We calculated shear modulus and transverse speed of sound for 13 crystals of space group C2/m with MACE-MPA-0, using MACE 0.3.16. The table gives the results. The mean atomic mass is not a calculated result but follows from the formula.

```
crystal     shear modulus (GPa)  mean atomic mass (u)  transverse speed of sound (km/s)
Mg4Zn3O7                   88.0                  29.0                               4.3
MgFeS2O8                   37.3                  22.7                               3.5
Mg6ZnGeSe8                 38.5                  57.2                               2.9
Ti4AlN5                   153.9                  28.8                               5.5
ScAlO3                     81.0                  24.0                               4.8
TiAl6W                     95.1                  49.2                               4.2
CoNi2Pd                    89.7                  70.7                               3.1
Nb3CrN4                    85.6                  48.3                               3.3
SrEuGa8                    20.4                  79.7                               1.8
Co2Cu                      70.2                  60.5                               2.8
Mg2TiB6                   150.5                  17.9                               6.8
Hf4CoCu                    52.5                 139.4                               2.0
TiPtSn2Se8                 13.7                  92.7                               1.5
```

The shear modulus and the transverse speed of sound largely follow each other: a higher shear modulus usually comes with a higher transverse speed of sound. Against this tendency, CoNi2Pd has a higher shear modulus than ScAlO3 (89.7 GPa against 81.0 GPa) and still a lower transverse speed of sound (3.1 km/s against 4.8 km/s).